Below are 15 crystals that contain manganese with their longitudinal speed of sound, Poisson's ratio and Debye temperature, calculated with PET-OMat-S using UPET. Unlike the other columns, the mean atomic mass needs no calculation. The formula gives it.

| crystal | structure | longitudinal speed of sound (km/s) | Poisson's ratio | elastic Debye temperature (K) | mean atomic mass (u) |
|---|---|---|---|---|---|
| Mn4Sb3As | P-6m2 | 3.914 | 0.235 | 284.2 | 82 |
| CaLi3MnAs3 | R-3 | 4.402 | 0.285 | 296.4 | 43 |
| MnNi6Pt5 | P4/mmm | 4.566 | 0.322 | 330.6 | 115 |
| YbMnO2 | R-3m | 4.434 | 0.315 | 331.5 | 65 |
| Mn5Mo3 | P4/mmm | 5.236 | 0.342 | 364.3 | 70 |
| MnF2 | rutile | 5.681 | 0.340 | 389.6 | 31 |
| MnZn5O6 | P3m1 | 5.808 | 0.355 | 394.9 | 40 |
| MnAlRu6 | P4/mmm | 5.808 | 0.323 | 414.9 | 86 |
| Mn6GaInC2 | R-3m | 5.327 | 0.280 | 432.2 | 54 |
| MnFeCoNi9 | Amm2 | 5.856 | 0.279 | 482.7 | 58 |
| Y2TiMnO6 | P2_1/m | 6.921 | 0.306 | 531.5 | 38 |
| MnCr5 | Cmmm | 6.618 | 0.241 | 565.5 | 52 |
| MnRhB2P2 | Pm | 7.140 | 0.301 | 567.1 | 40 |
| MnFe3Co4B4 | Amm2 | 6.911 | 0.247 | 640.6 | 42 |
| NbMnB2 | Amm2 | 8.110 | 0.217 | 742.2 | 42 |

The range of longitudinal speed of sound runs from 3.914 km/s for Mn4Sb3As up to 8.110 km/s for NbMnB2. Ordering the crystals by rising longitudinal speed of sound puts them roughly in order of rising Debye temperature too. MnZn5O6 and Mn6GaInC2 are an exception. MnZn5O6 has a higher longitudinal speed of sound than Mn6GaInC2 (5.808 km/s and 5.327 km/s), but a lower Debye temperature (394.9 K and 432.2 K). In the table, 3 crystals contain boron. Their mean longitudinal speed of sound is 7.387 km/s, compared with 5.381 km/s for the rest.